**Crystals of three elements: Fermi velocity, degree of spin polarisation near the Fermi level and maximum atomic spin moment**

Calculations with PW91 in SIESTA 5.4.2 gave the Fermi velocity, degree of spin polarisation near the Fermi level and maximum atomic spin moment of the 9 crystals of three elements listed here. Structural relaxation had been carried out earlier with a different method, PBE. The mean atomic mass came from the formula alone and needed no calculation.

```
crystal                mean atomic mass (u)  mean Fermi velocity (×10⁵ m/s)  degree of spin polarisation (%)  max. spin moment of an atom (μB)
FeCoPd2 (Pmmm)                         81.9                            2.72                               73                             3.119
MnFePd2 (Pmmm)                         80.9                            3.65                               64                             3.994
MnFeCo2 (P4/mmm)                       57.2                            2.98                               61                             3.113
Fe2CoPd (P4/mmm)                       69.3                            3.55                               56                             2.982
AlCoCu (half-Heusler)                  49.8                            2.50                               50                             0.881
MnFePt2 (Pmmm)                        125.2                            3.86                               48                             3.868
GaCoW2 (Heusler)                      124.1                            3.44                               47                             1.132
MnAlAu2 (Heusler)                     119.0                            8.17                               31                             4.023
TiCoCu2 (Pmmm)                         58.5                            3.17                               21                             0.684
```

Of the crystals listed, MnAlAu2 had the highest Fermi velocity, 8.17 ×10⁵ m/s, and AlCoCu had the lowest Fermi velocity, 2.50 ×10⁵ m/s. The crystals with the higher Fermi velocity generally also had the higher mean atomic mass. Compared with GaCoW2, MnFePd2 had a higher Fermi velocity, 3.65 ×10⁵ m/s against 3.44 ×10⁵ m/s, but a lower mean atomic mass, 80.9 u against 124.1 u, contrary to the tendency.